Crystals that contain mercury, with calculated band gap and mean nearest-neighbour distance

Calculations with revPBE+D3 in SIESTA 5.4.2 gave the band gap and mean nearest-neighbour distance of 7 crystals that contain mercury, which are collected in the table.

```json
[
  {"crystal": "MgHgI4", "structure": "P2_1/m", "band gap (eV)": 1.894, "mean nearest-neighbour distance (Å)": 2.7886},
  {"crystal": "HgF2", "structure": "fluorite", "band gap (eV)": 1.412, "mean nearest-neighbour distance (Å)": 2.4065},
  {"crystal": "Zn3HgSe4", "structure": "P-43m", "band gap (eV)": 0.973, "mean nearest-neighbour distance (Å)": 2.4700},
  {"crystal": "Cd3HgTe3S", "structure": "Ima2", "band gap (eV)": 0.548, "mean nearest-neighbour distance (Å)": 2.6583},
  {"crystal": "ZnHgSe2", "structure": "P-4m2", "band gap (eV)": 0.310, "mean nearest-neighbour distance (Å)": 2.4938},
  {"crystal": "HgSe", "structure": "wurtzite", "band gap (eV)": 0.000, "mean nearest-neighbour distance (Å)": 2.6646},
  {"crystal": "MgHg2Te2Se", "structure": "P3m1", "band gap (eV)": 0.000, "mean nearest-neighbour distance (Å)": 2.7050}
]
```

A plot of the mean nearest-neighbour distance against the band gap for these crystals would show no clear trend. The mean nearest-neighbour distance ranges from 2.4065 Å for HgF2 to 2.7886 Å for MgHgI4.